For 8 crystals that contain indium, the shear modulus, volume per atom, bulk modulus and formation energy given below were obtained from MACE-MPA-0 calculations performed with MACE.

```
crystal	shear modulus (GPa)	volume per atom (Å³)	bulk modulus (GPa)	formation energy (eV/atom)
ScIn2N3 (P-3m1)	94.07	12.50	163	-0.4675
Ti2In (P6_3/mmc)	57.74	18.52	116	-0.1364
Y5In3O12 (P1)	56.54	13.78	141	-2.9070
In2Fe4Co (R-3m)	52.25	14.21	137	0.1458
AlGa2In2As5 (C2)	25.84	26.00	59	-0.3170
Al2GaIn2As5 (R3m)	25.66	25.79	62	-0.3329
InCu3S3 (R-3)	23.73	18.14	55	-0.2504
La2InCu (P4/mmm)	18.64	27.52	45	-0.3291
```

The data suggest that the shear modulus is generally higher in crystals whose bulk modulus is higher. One departure from the trend involves Y5In3O12 and Ti2In: Y5In3O12 has the higher bulk modulus of the two (141 GPa versus 116 GPa) but the lower shear modulus (56.54 GPa versus 57.74 GPa). Among the crystals considered, ScIn2N3 has the highest shear modulus (94.07 GPa) and La2InCu the lowest (18.64 GPa).